We collect here the elastic constant C13 and bulk modulus of 11 crystals of space group I-4. PBEsol calculations in VASP 6.6.1 provide every value.

\begin{tabular}{lrr}
\hline
crystal & C13 (GPa) & bulk modulus (GPa) \\
\hline
Ga2CdO4 & 71.40 & 81 \\
Al5As4P & 56.85 & 75 \\
BaSrW2O8 & 44.83 & 67 \\
AlGaAg2Se4 & 53.18 & 61 \\
Ga4InSb5 & 36.09 & 49 \\
GaCuSiSe4 & 37.40 & 44 \\
Tl2CuAgTe4 & 37.29 & 43 \\
ZnGa2Te4 & 26.32 & 35 \\
ZnAl2Te4 & 26.33 & 34 \\
ZnIn2Te4 & 21.45 & 29 \\
Tl2CdTe4 & 19.89 & 24 \\
\hline
\end{tabular}

The table shows a tendency for the elastic constant C13 to increase along with the bulk modulus. Compare BaSrW2O8 with AlGaAg2Se4: the bulk modulus of BaSrW2O8, 67 GPa, exceeds that of AlGaAg2Se4, 61 GPa, yet the elastic constant C13 of BaSrW2O8, 44.83 GPa, is lower than the 53.18 GPa of AlGaAg2Se4.